Computed densities of selected crystals of two elements

We computed the densities of 7 crystals of two elements with PBE in the unnamed plane-wave code. The values are listed below. The column with the mean atomic mass contains no calculated values. These follow from the formula of each crystal.

| crystal | structure | mean atomic mass (u) | density (g/cm³) |
|---|---|---|---|
| AuI | wurtzite | 161.94 | 7.734 |
| NbW | P4/nmm | 138.37 | 13.525 |
| HgS | wurtzite | 116.33 | 7.178 |
| PdGe | Pnma | 89.53 | 8.961 |
| Zn3Sb2 | P4_2/nmc | 87.93 | 5.680 |
| Si3Sn | P3m1 | 50.74 | 3.518 |
| VO2 | P4_2/mnm | 27.65 | 4.619 |

Looking down the table, one sees that the density mostly follows the mean atomic mass: crystals with a higher mean atomic mass usually have a higher density. AuI is an exception to this trend: its mean atomic mass is higher than that of NbW (161.94 u against 138.37 u), yet its density is lower (7.734 g/cm³ against 13.525 g/cm³).

The atoms of AuI are heavier on average, yet it is less dense than NbW. They occupy more space (34.77 Å³ against 16.99 Å³ per atom), and density is mean atomic mass over volume per atom. The density is highest for NbW (13.525 g/cm³) and lowest for Si3Sn (3.518 g/cm³).